For 6 crystals of three elements I ran PBE+D3(BJ) calculations in VASP. The table shows the resulting elastic constant C11, Young's modulus and mean nearest-neighbour distance.

```
crystal           C11 (GPa)  Young's modulus (GPa)  mean nearest-neighbour distance (Å)
HfSnSe4 (P-3m1)         113                   55.1                               2.6953
TiAsCl (P3m1)           105                   58.9                               2.5004
Hf2TiSe6 (P-3m1)        115                   67.3                               2.6276
Re2Se3S (P-3m1)         114                   79.3                               2.4840
Ge2CO2 (I-4m2)          318                  107.5                               1.8463
PtSeS (P3m1)            210                  115.3                               2.4502
```

As a rough trend, the entries with a higher Young's modulus have a smaller mean nearest-neighbour distance. It doesn't hold for every pair. For Hf2TiSe6 I get a Young's modulus of 67.3 GPa and a mean nearest-neighbour distance of 2.6276 Å, for TiAsCl a Young's modulus of 58.9 GPa and a mean nearest-neighbour distance of 2.5004 Å, so Hf2TiSe6 has the higher Young's modulus but its mean nearest-neighbour distance is larger. Of all the entries, HfSnSe4 comes out with the largest mean nearest-neighbour distance (2.6953 Å), while the smallest mean nearest-neighbour distance belongs to Ge2CO2 (1.8463 Å).